# Screening of crystals that contain tin by Poisson's ratio, Debye temperature and density

We ran SevenNet-0 calculations in SevenNet 0.13.0 for 17 crystals that contain tin. The table gives the resulting Poisson's ratio, Debye temperature and density for each of them.

| crystal | structure | Poisson's ratio | elastic Debye temperature (K) | density (g/cm³) |
|---|---|---|---|---|
| ZrHfSn2O8 | P-1 | 0.300 | 493 | 6.84 |
| Mg5SnO6 | Cm | 0.300 | 438 | 3.46 |
| Li2MgSnSe4 | Pc | 0.327 | 187 | 3.71 |
| BaGa4Sn | P3m1 | 0.429 | 107 | 5.93 |
| Ba3NbSn2O9 | P-3m1 | 0.229 | 436 | 6.55 |
| CdCoSn2O6 | R3 | 0.370 | 351 | 6.64 |
| VSn3O8 | Immm | 0.317 | 496 | 6.17 |
| V6SiSn | Pm-3 | 0.355 | 391 | 6.64 |
| Sr4GeSnO8 | C2/m | 0.282 | 430 | 5.53 |
| Ge3Sn3N8 | Cc | 0.309 | 421 | 5.44 |
| BaHfSnPbO6 | P4/mmm | 0.272 | 424 | 8.45 |
| CuAuSn2 | Imm2 | 0.431 | 128 | 9.58 |
| Si5Sn7 | Cm | 0.374 | 185 | 4.66 |
| SnPb2SeS2 | Cm | 0.368 | 148 | 6.82 |
| MgZnSn2As4 | Aem2 | 0.350 | 201 | 4.71 |
| Zn2SiSnO6 | P2_1/c | 0.295 | 600 | 6.24 |
| CaMoSnO6 | P312 | 0.329 | 377 | 4.69 |

The highest density belongs to CuAuSn2 and the lowest density to Mg5SnO6, with 9.58 g/cm³ and 3.46 g/cm³ respectively. Sorting by density leaves the Poisson's ratio without a clear pattern. Ba3NbSn2O9 and V6SiSn have nearly the same density (6.55 g/cm³ and 6.64 g/cm³), but their values of Poisson's ratio differ clearly: 0.229 against 0.355. Splitting the table helps here: crystals that contain magnesium (3 of them) average 3.96 g/cm³ in density, the remaining ones 6.44 g/cm³.